# Table of density, formation energy and volume per atom for crystals of space group Pmm2 that contain carbon

This page collects the calculated density, formation energy and volume per atom of 19 crystals of space group Pmm2 that contain carbon, obtained with PET-OMAD-S in UPET 0.3.1. The mean atomic mass is not a calculated result but follows from the formula.

```
crystal     density (g/cm³)  mean atomic mass (u)  formation energy (eV/atom)  volume per atom (Å³)
VWC2                  11.13                    65                     -0.2621                   9.7
MgGaP2C2               2.95                    30                      0.2011                  16.9
WMoSiC                10.45                    80                     -0.0742                  12.7
Ti3NbSi2C2             4.88                    40                     -0.3389                  13.5
Zr3Ti3C2N4             6.35                    41                     -1.6098                  10.8
Si11C                  2.46                    27                      0.0854                  18.1
TaWCN                 15.47                    98                     -0.7510                  10.5
GePb6C5                9.48                   115                      1.3375                  20.1
TaNbW2C2N2            13.72                    87                     -0.7495                  10.5
MgZnP2C2               2.95                    29                      0.2276                  16.5
Si3GeSnC3              4.76                    39                      0.1457                  13.6
Si2SnC                 4.46                    47                      0.4446                  17.4
TaNb5C6                8.77                    60                     -0.2551                  11.3
GeSn2C                 6.16                    81                      0.5843                  21.7
SnGeSiC                5.30                    58                      0.4186                  18.1
Si3SnPbC3              6.19                    56                      0.3124                  15.0
ZrTaC2                10.09                    74                     -0.2084                  12.2
HfSi3Ge3C              5.28                    62                      0.0860                  19.3
TiTaC2                 9.61                    63                     -0.2181                  10.9
```

A higher formation energy tends to go with a larger volume per atom. Not all crystals follow this. Si3SnPbC3 has a higher formation energy than Si11C (0.3124 eV/atom against 0.0854 eV/atom) but a smaller volume per atom (15.0 Å³ against 18.1 Å³).

VWC2 also deviates. Its formation energy of -0.2621 eV/atom is higher than the -1.6098 eV/atom of Zr3Ti3C2N4, but its volume per atom of 9.7 Å³ is smaller than the 10.8 Å³ of Zr3Ti3C2N4. Averaged over the 3 crystals that contain nitrogen, the formation energy is -1.0368 eV/atom. For the others it is 0.1554 eV/atom. At 1.3375 eV/atom, the formation energy of GePb6C5 is the highest in the table. At -1.6098 eV/atom, that of Zr3Ti3C2N4 is the lowest.